Listed are 10 point defects in crystals that contain tin with their density of states near the Fermi level and distance to the site's neighbours, as calculated with PBEsol in VASP.

```
crystal	crystal structure	defect	DOS within 0.4 eV of the Fermi level (states/eV per atom)	mean distance to neighbours (Å)
MgSnAs2	R3m	25% In	0.2	2.6439
Ge2SnC	R3m	Ga-doped, cell of 28 atoms	0.1	2.4152
SnO	–	5.56% N, sheet	0.2	2.1887
Hf2SnC	P6_3/mmc	In-doped, cell of 32 atoms	0.3	3.1800
CdSnP2	R3m	Ag-doped, cell of 28 atoms	0.2	2.4142
LaCu2Sn2	P4/nmm	25% Sb	0.3	2.5872
Ag2AuSn	P3m1	5.56% Cd	0.4	3.0402
CuAu2Sn3	P-3m1	8.33% Ag	0.3	2.7814
SiGe2Sn3	P3m1	25% P	0.2	2.5900
ZrSnSe2S2	–	16.7% Al, sheet	0.2	2.5244
```

A larger distance to the site's neighbours generally goes with a higher density of states near the Fermi level in this set. One exception is MgSnAs2 with 25% In compared with LaCu2Sn2 with 25% Sb: its distance to the site's neighbours is larger (2.6439 Å against 2.5872 Å), but its density of states near the Fermi level is lower (0.2 states/eV per atom against 0.3 states/eV per atom).